### Band gap, ionisation energy and surface energy across films with (001) faces that contain fluorine

This brief covers 7 films with (001) faces that contain fluorine. The band gap, ionisation energy and surface energy in the table come from my r2SCAN calculations in the unnamed plane-wave code.

| crystal | crystal structure | film | band gap (eV) | ionisation energy (eV) | surface energy (J/m²) |
|---|---|---|---|---|---|
| LiAgF4(001) | P2_1/c | 12.1 Å | 0.898 | 8.9 | 0.231 |
| SrGeF6(001) | Fm-3m | 12.6 Å | 6.841 | 9.2 | 0.319 |
| RbF(001) | rock salt | 23.0 Å | 5.722 | 6.1 | 0.192 |
| NaMgF3(001) | Pnma | 5.4 Å | 6.541 | 8.2 | 0.742 |
| LiCu2F5(001) | Cmcm | 4.9 Å | 1.295 | 7.8 | 0.576 |
| Sr2NF(001) | Fd-3m | 5.3 Å | 0.851 | 2.3 | 0.521 |
| Li2TiF6(001) | P4_2/mnm | 13.6 Å | 5.141 | 8.8 | 0.311 |

There is no evident trend connecting the ionisation energy with the surface energy in these data.